VASP calculations with LDA gave the static permittivity, elastic constant C13 and elastic constant C44 of the 9 crystals of space group R-3m in the table.

| crystal | static relative permittivity | C13 (GPa) | C44 (GPa) |
|---|---|---|---|
| Cs2ICl | 5.4 | 14.2 | 13 |
| AlAgO2 | 10.5 | 84.4 | 21 |
| SrCaS2 | 11.4 | 42.4 | 51 |
| NaBiF4 | 14.5 | 33.8 | 25 |
| SrMgO2 | 15.5 | 74.3 | 80 |
| AgBiF4 | 16.2 | 60.3 | 17 |
| SrCdO2 | 16.5 | 90.1 | 49 |
| SrCaO2 | 16.6 | 71.2 | 80 |
| ScInN2 | 40.6 | 113.5 | 91 |

No crystal in the table exceeds ScInN2 in static permittivity (40.6), and none falls below Cs2ICl (5.4). Crystals with a higher elastic constant C44 tend to have a higher static permittivity. Not every pair fits. Although the elastic constant C44 of SrCaS2 is higher than that of AgBiF4 (51 GPa, 17 GPa), its static permittivity, 11.4, is lower than the 16.2 of AgBiF4. Likewise, SrMgO2 has a higher elastic constant C44 than SrCdO2 (80 GPa vs. 49 GPa), while its static permittivity is lower (15.5 vs. 16.5).